For 14 crystals that contain tantalum, the density, volume per atom and formation energy were calculated in MACE at the MACE-MPA-0 level and are listed below.

| crystal | density (g/cm³) | volume per atom (Å³) | formation energy (eV/atom) |
|---|---|---|---|
| TaNbC2 (P4/mmm) | 10.9 | 11.3 | -0.59 |
| Ti2TaNbO8 (Pnc2) | 6.1 | 11.3 | -2.96 |
| Ta7WSi2C6 (Cm) | 13.0 | 12.6 | -0.36 |
| Ta2Mo2CN (I-4m2) | 12.6 | 12.7 | -0.39 |
| Ta2NbVC2 (P3m1) | 11.0 | 13.3 | -0.56 |
| LaYTaNbO8 (C2) | 6.5 | 13.5 | -3.34 |
| ScTaPb2O6 (Fm-3m) | 8.8 | 13.9 | -2.51 |
| TaSnPb2O6 (P4/mmm) | 9.5 | 14.2 | -1.88 |
| Ta2AlC (P6_3/mmc) | 11.6 | 14.4 | -0.57 |
| Ta4Al11Ru (C222) | 7.6 | 15.4 | -0.34 |
| Ta3Nb3Si4 (Amm2) | 10.0 | 15.4 | -0.63 |
| TaNbAsP (Pc) | 9.6 | 16.5 | -0.73 |
| K2TaNbO6 (C2) | 4.5 | 16.6 | -2.63 |
| TaAs (wurtzite) | 11.3 | 18.8 | 0.10 |

The highest density in the table belongs to Ta7WSi2C6 (13.0 g/cm³), the lowest to K2TaNbO6 (4.5 g/cm³). Formation energy and density tend to rise together here, with some exceptions. One exception: Ta4Al11Ru has the higher formation energy (-0.34 eV/atom against -0.59 eV/atom for TaNbC2), yet its density (7.6 g/cm³) is lower than that of TaNbC2 (10.9 g/cm³). Averaged over the 5 crystals that contain oxygen, the density is 7.1 g/cm³, against 10.8 g/cm³ for the rest. As a caveat, a calculation of this type cannot confirm that all of these crystals can be made. Some are known only on paper.